Calculated band gaps of crystals of two elements

For 16 crystals of two elements, the band gaps were calculated with GPAW with local orbitals at the PBEsol level. The results are given in the table. The calculations were based on structures relaxed in advance with r2SCAN. The mean atomic mass was determined from the formula of each crystal, not from the calculations.

```
crystal,mean atomic mass (u),band gap (eV)
SiO2 (P4_2/mnm),20.03,5.3
SiC (zinc blende),20.05,1.3
FeSi2 (P4/mmm),37.34,0.0
Si5Ge3 (Pmm2),44.79,0.3
Cu2O (Pn-3m),47.70,0.5
ZnS (rock salt),48.72,0.0
SnO2 (Pbca),50.24,1.1
SiGe (Ama2),50.36,0.4
AlAs (zinc blende),50.95,1.4
Si5Sn3 (Pmm2),62.07,0.0
AgCl (rock salt),71.66,0.7
MgTe (zinc blende),75.95,2.2
InFe (P6/mmm),85.33,0.0
ZnTe (zinc blende),96.49,1.2
GeTe (R3m),100.11,0.5
PtSi (Pnma),111.58,0.0
```

Within this table, the mean atomic mass shows no recognisable trend with the band gap. The 3 crystals that contain oxygen have a mean band gap of 2.3 eV, while the mean for the others is 0.6 eV.

Band gaps calculated with PBEsol are usually smaller than measured ones.